**Crystals of the Cu3Au type that contain palladium: lattice parameter a, Fermi velocity and minimum optical phonon frequency**

The table lists lattice parameter a, Fermi velocity and minimum optical phonon frequency for 8 crystals of the Cu3Au type that contain palladium, calculated with r2SCAN in VASP 6.6.1.

```
crystal,a (Å),mean Fermi velocity (×10⁵ m/s),min. optical phonon at Γ (cm⁻¹)
LaPd3,4.2029,7.80,96.0
InPd3,4.0056,3.70,120.0
AuPd3,3.9663,3.08,120.3
TaPd3,3.9448,2.14,105.1
MgPd3,3.9327,3.36,133.6
AlPd3,3.8748,3.67,123.1
Fe3Pd,3.7325,3.15,121.2
Ni3Pd,3.6105,2.88,167.4
```

The lattice parameter a and the minimum optical phonon frequency tend to move in opposite directions across the table. Compare MgPd3 with Fe3Pd: lattice parameter a 3.9327 Å and 3.7325 Å, minimum optical phonon frequency 133.6 cm⁻¹ and 121.2 cm⁻¹. Here the larger lattice parameter a comes with the higher minimum optical phonon frequency. The lattice parameter a ranges from 3.6105 Å for Ni3Pd to 4.2029 Å for LaPd3.